Sommerfeld coefficient, quasiparticle mass enhancement and maximum lasting d-shell moment of crystals with the bcc structure

Calculated values of the Sommerfeld coefficient, quasiparticle mass enhancement and maximum lasting d-shell moment for 6 crystals with the bcc structure are summarized below. The calculations used PBEsol+DMFT as implemented in w2dynamics 1.1.5 on the bands of Quantum ESPRESSO 7.5. The calculations start from structures that had been relaxed with r2SCAN. The calculations assume a paramagnet at 600 K.

```
crystal  Sommerfeld coefficient γ (mJ/(K²·mol of atoms))  mass enhancement  max. lasting moment of a d shell (μB)
Pd                                                  3.58             1.219                                   0.09
Cr                                                  1.90             1.234                                   0.08
Ti                                                  7.04             1.319                                   0.36
V                                                   5.61             1.359                                   0.34
Rh                                                 10.64             1.409                                   0.29
Ru                                                  6.56             1.462                                   0.37
```

Of all entries, Ru shows the largest maximum lasting d-shell moment and Cr the smallest, at 0.37 μB and 0.08 μB respectively. The quasiparticle mass enhancement and the maximum lasting d-shell moment broadly rise together: a larger quasiparticle mass enhancement usually goes with a larger maximum lasting d-shell moment. Compared with Ti, Rh has a larger quasiparticle mass enhancement (1.409 versus 1.319) but a maximum lasting d-shell moment that is smaller (0.29 μB versus 0.36 μB), contrary to the general tendency.